# Calculated values for point defects in crystals that contain zirconium, maximum shift of a host atom, defect formation energy and outward shift of the neighbours

Using PET-MAD-S 1.6 in UPET, we computed the maximum shift of a host atom, defect formation energy and outward shift of the neighbours of 15 point defects in crystals that contain zirconium. The table summarizes what came out.

```
crystal    crystal structure                                                                 defect  max. shift of a host atom (Å)  defect formation energy (eV)  mean outward shift of neighbours (Å)
ZrTaC2                  R-3m                                           Ta vacancy, cell of 27 atoms                           0.11                         6.391                                 0.104
ZrHfTiN3                Imm2                              N vacancy (site 3 of 3), cell of 29 atoms                           0.05                         3.109                                 0.015
ZrTa3Si2              Pmc2_1      Zr-on-Ta antisite (next to 4 Si, 7 Ta and 4 Zr), cell of 24 atoms                           0.05                        −0.244                                 0.017
Zr2Ge2SeS               P4mm       Ge-on-Zr antisite (next to 4 Ge, 4 S and 1 Se), cell of 24 atoms                           0.10                         4.408                                 0.057
ZrTiPTe2                   –            Te vacancy (next to 2 Ti and 1 Zr), sheet, cell of 19 atoms                           0.25                         2.021                                 0.207
Zr2TaC3                P-3m1                                    Zr-on-Ta antisite, cell of 24 atoms                           0.06                        −0.511                                 0.056
ZrTiN2                  R-3m                                            N vacancy, cell of 27 atoms                           0.07                         2.756                                 0.046
ZrN                   I4/mmm  Zr vacancy, +1.6% biaxial strain in the (001) plane, cell of 31 atoms                           0.08                         2.971                                 0.073
ZrMo2            cubic Laves                                    Mo-on-Zr antisite, cell of 24 atoms                           0.04                         1.502                                −0.033
Zr2Hf3N5                C2/m                    N vacancy (next to 2 Hf and 4 Zr), cell of 29 atoms                           0.05                         3.100                                 0.019
ZrHf                    R-3m                                           Zr vacancy, cell of 31 atoms                           0.02                         2.038                                 0.002
ZrHfMo4                F-43m                                           Zr vacancy, cell of 23 atoms                           0.04                         4.260                                −0.014
Zr2HfTiN4                R3m                                           Hf vacancy, cell of 31 atoms                           0.12                         2.685                                 0.090
ZrNbO4                 P-4m2                                           Nb vacancy, cell of 23 atoms                           0.41                         2.612                                 0.266
ZrTiSi2               P2_1/m             Si vacancy (next to 2 Si, 3 Ti and 4 Zr), cell of 31 atoms                           0.11                         2.389                                −0.016
```

Of the crystals listed, the Nb vacancy in ZrNbO4 has the largest outward shift of the neighbours (0.266 Å) and the Mo-on-Zr antisite in ZrMo2 has the smallest outward shift of the neighbours (−0.033 Å). Sorting by outward shift of the neighbours and by maximum shift of a host atom gives broadly similar orders, since crystals with a larger outward shift of the neighbours tend to have a larger maximum shift of a host atom. The N vacancy in Zr2Hf3N5 and the Si vacancy in ZrTiSi2 go against this tendency. The outward shift of the neighbours of the N vacancy in Zr2Hf3N5 (0.019 Å) is larger than that of the Si vacancy in ZrTiSi2 (−0.016 Å), yet its maximum shift of a host atom (0.05 Å) is smaller than the maximum shift of a host atom of the Si vacancy in ZrTiSi2 (0.11 Å).